### Calculated minimum optical phonon frequency, mean nearest-neighbour distance and density of crystals of space group P4_2/mmc

Below are minimum optical phonon frequency, mean nearest-neighbour distance and density of 11 crystals of space group P4_2/mmc, all computed with PET-MAD-S 1.6 in UPET.

```
crystal  min. optical phonon at Γ (cm⁻¹)  mean nearest-neighbour distance (Å)  density (g/cm³)
LiPbAs                              -138                               2.6273              5.7
KSrN                                -254                               2.6132              3.0
NbPtMo2                               56                               2.5789             12.4
TaPtMo2                               38                               2.5641             14.7
LiPbP                               -141                               2.5524              5.2
TiPtMo2                               57                               2.5484             11.5
PtS                                  108                               2.3207             10.1
CuS                                  134                               2.2801              4.5
LiPbN                               -170                               2.1363              7.5
ZrH                                  156                               2.0479              5.8
CuO                                  171                               1.9320              6.2
```

- The highest minimum optical phonon frequency belongs to CuO (171 cm⁻¹), the lowest to KSrN (-254 cm⁻¹).
- A larger mean nearest-neighbour distance tends to go with a lower minimum optical phonon frequency.
- NbPtMo2 and LiPbN break the pattern. The mean nearest-neighbour distance of NbPtMo2 is larger (2.5789 Å against 2.1363 Å), but its minimum optical phonon frequency is higher (56 cm⁻¹ against -170 cm⁻¹).
- LiPbP and TiPtMo2 have nearly the same mean nearest-neighbour distance (2.5524 Å and 2.5484 Å) but clearly different minimum optical phonon frequencies (-141 cm⁻¹ and 57 cm⁻¹).
- Averaged over the 3 crystals that contain lead, the minimum optical phonon frequency is -150 cm⁻¹. Over the remaining crystals it is 58 cm⁻¹.

The table gives imaginary frequencies with a minus sign. Their presence means that the structure is not stable in this form.